### Table of lattice parameter a and density of states near the Fermi level: crystals of space group P-6m2 that contain germanium

Calculated values of lattice parameter a and density of states near the Fermi level follow for 17 crystals of space group P-6m2 that contain germanium. Method: PBEsol. Program: the unnamed code. Unlike the other columns, mean atomic mass follows from the formula alone.

\begin{tabular}{lrrr}
\hline
crystal & a (Å) & mean atomic mass (u) & DOS within 0.2 eV of the Fermi level (states/eV per atom) \\
\hline
Pd2Ir2SiGe & 4.1764 & 116 & 0.50 \\
Co2Pd2SiGe & 4.1127 & 72 & 0.73 \\
Cr3Ge2 & 4.0390 & 60 & 0.69 \\
Ni2Pd2SiGe & 4.1350 & 72 & 0.56 \\
Mn2CoRhGe2 & 4.1323 & 69 & 0.71 \\
In2CdGeO6 & 3.4783 & 51 & 0.08 \\
Ir4SiGe & 4.1914 & 145 & 0.49 \\
Pd2Pt2SiGe & 4.2361 & 117 & 0.57 \\
Ni4SiGe & 3.9209 & 56 & 0.58 \\
Co4SiGe & 3.8972 & 56 & 0.97 \\
Co2Ni2SiGe & 3.8905 & 56 & 0.68 \\
Ta2GeSn & 4.4361 & 138 & 0.96 \\
Fe3Ge2 & 3.9402 & 63 & 0.77 \\
Mn2CoRuGe2 & 4.1456 & 69 & 0.70 \\
Mn2ZnCoGe2 & 4.0990 & 63 & 0.58 \\
W2SiGe & 3.1383 & 117 & 0.32 \\
Pd2Ru2SiGe & 4.1674 & 86 & 0.72 \\
\hline
\end{tabular}

Of the crystals listed, Co4SiGe has the highest density of states near the Fermi level (0.97 states/eV per atom). The lowest belongs to In2CdGeO6 (0.08 states/eV per atom). In this set, the mean atomic mass does not follow the density of states near the Fermi level in any clear way. For Ni2Pd2SiGe and Pd2Pt2SiGe the density of states near the Fermi level is nearly equal, 0.56 states/eV per atom against 0.57 states/eV per atom, whilst the mean atomic mass is 72 u against 117 u.